Summary of density of states near the Fermi level, degree of spin polarisation near the Fermi level and maximum atomic spin moment for crystals that contain cobalt

This table holds calculated density of states near the Fermi level, degree of spin polarisation near the Fermi level and maximum atomic spin moment for 12 crystals that contain cobalt, obtained with vdW-DF2 in SIESTA. All structures had first been relaxed with PBEsol. Unlike the other columns, the mean atomic mass was fixed by the formula alone.

```
crystal	structure	mean atomic mass (u)	DOS within 0.2 eV of the Fermi level (states/eV per atom)	degree of spin polarisation (%)	max. spin moment of an atom (μB)
CoNiRu	P2_1/m	72.9	1.44	16.1	1.1
MnCoNiPt	Pmmm	91.9	1.23	17.7	2.9
CoNiB	Ima2	42.8	1.03	36.1	0.4
FeCo2	R3m	57.9	0.98	40.0	2.7
Co3Cu3Sn2	Amm2	75.6	0.90	40.5	1.0
Co3Ni2Ru	P3m1	65.9	1.14	49.9	1.7
Al2Co3Cu3	Amm2	52.7	0.88	50.1	0.9
Fe3CoNiPt	Pm	80.0	0.75	51.2	2.7
FeCo2Ni4Cu	Pmm2	59.0	0.85	65.2	2.6
FeCo2Ni4Ag	Pmm2	64.5	0.88	67.4	2.6
Co2Ni	CdI2 type	58.9	0.90	67.8	1.6
FeCo2Ni4Au	Pmm2	75.7	0.95	69.4	2.6
```

- For degree of spin polarisation near the Fermi level, the extremes were FeCo2Ni4Au at 69.4 % and CoNiRu at 16.1 %.
- A higher density of states near the Fermi level tended to go with a lower degree of spin polarisation near the Fermi level.
- One exception was FeCo2Ni4Au: its density of states near the Fermi level was higher than that of Fe3CoNiPt (0.95 states/eV per atom against 0.75 states/eV per atom), yet its degree of spin polarisation near the Fermi level was higher (69.4 % against 51.2 %).
- Averaged over the 5 crystals that contain iron, the degree of spin polarisation near the Fermi level was 58.6 %, compared with 39.7 % for the others.
- The series FeCo2Ni4Cu 65.2 %, FeCo2Ni4Ag 67.4 %, FeCo2Ni4Au 69.4 % differed in one element only, taken down a group, and the degree of spin polarisation near the Fermi level rose throughout.